Results for crystals that contain yttrium: mean nearest-neighbour distance, density, band gap and formation energy

The table lists the calculated mean nearest-neighbour distance, density, band gap and formation energy of 15 crystals that contain yttrium. All values were obtained with PBE in VASP 6.6.1.

```
crystal            mean nearest-neighbour distance (Å)  density (g/cm³)  band gap (eV)  formation energy (eV/atom)
Y4GaPd4Bi (P4/m)                                2.8473            7.909           0.00                       -0.86
YCo3B2 (P6/mmm)                                 2.2203            7.312           0.00                       -0.49
Y2Zn17 (R-3m)                                   2.6291            6.988           0.00                       -0.24
YCd4SbO4 (P4/mmm)                               2.3465            6.482           0.00                       -1.22
YNb (R-3m)                                      3.2060            6.457           0.00                        0.49
YGa2Ni2C (I4/mmm)                               2.2017            6.447           0.00                       -0.24
Y2Ni3S2 (R-3m)                                  2.3762            5.784           0.00                       -0.81
YGaPdO4 (I4mm)                                  2.0379            5.727           0.00                       -1.75
Y2Ni3PCl (R3m)                                  2.3909            5.652           0.00                       -0.62
YGa3N4 (P-6m2)                                  2.0922            5.616           0.00                       -0.40
YAl2GaN4 (Cmmm)                                 2.1314            5.300           1.86                       -0.80
Y4AlGa3N8 (Pm)                                  2.0286            4.825           1.00                       -0.96
LaYSc2O6 (P-6m2)                                2.1305            4.732           3.17                       -3.51
Y2In3BP6 (Cm)                                   2.4111            4.132           0.30                       -0.38
LiYTe2 (R3m)                                    2.8621            3.883           1.54                       -1.05
```

In general, a higher density is accompanied by a smaller band gap. One deviation from the trend is found when YAl2GaN4 is compared with Y2In3BP6: with a higher density (5.300 g/cm³ against 4.132 g/cm³), YAl2GaN4 nevertheless has a band gap that is larger (1.86 eV against 0.30 eV). The density of Y4AlGa3N8 is 4.825 g/cm³, close to the 4.732 g/cm³ of LaYSc2O6, whereas the band gap is 1.00 eV for Y4AlGa3N8 and 3.17 eV for LaYSc2O6. The density is highest for Y4GaPd4Bi (7.909 g/cm³) and lowest for LiYTe2 (3.883 g/cm³).